# Crystals that contain lead: volume per atom and density

This report covers 8 crystals that contain lead. Their volume per atom and density were obtained from PET-OMat-S calculations carried out with UPET 0.3.1. We list the mean atomic mass as well, but it is fixed by the formula and not computed in these runs.

| crystal | structure | mean atomic mass (u) | volume per atom (Å³) | density (g/cm³) |
|---|---|---|---|---|
| CaTi2PbSO5 | Amm2 | 45.5 | 15.2 | 4.99 |
| IrPb | NiAs type | 199.7 | 21.7 | 15.29 |
| Ge3Pb3C2 | R3m | 107.9 | 22.1 | 8.10 |
| Si16Ge2SnPb | Pm | 46.0 | 22.2 | 3.44 |
| Mg3Sn2PbSe3S3 | Cm | 70.9 | 23.4 | 5.04 |
| Si5Ge3Pb4 | P3m1 | 98.9 | 28.1 | 5.84 |
| Ge3Sn3Pb4 | Imm2 | 140.3 | 35.2 | 6.61 |
| ZrSnPb2Se6 | Cm | 109.8 | 35.4 | 5.15 |

A higher density is usually found in the crystals with a higher mean atomic mass, although not in every case. An example that breaks the trend is Si16Ge2SnPb, which has a higher mean atomic mass than CaTi2PbSO5 (46.0 u and 45.5 u) but a density that is lower (3.44 g/cm³ and 4.99 g/cm³).

Although the atoms of Si16Ge2SnPb are heavier, Si16Ge2SnPb is the less dense of the two because they take up more room: 22.2 Å³ per atom against 15.2 Å³ for CaTi2PbSO5. In the density column the two ends are IrPb and Si16Ge2SnPb: IrPb has the highest density with 15.29 g/cm³, and Si16Ge2SnPb the lowest density with 3.44 g/cm³.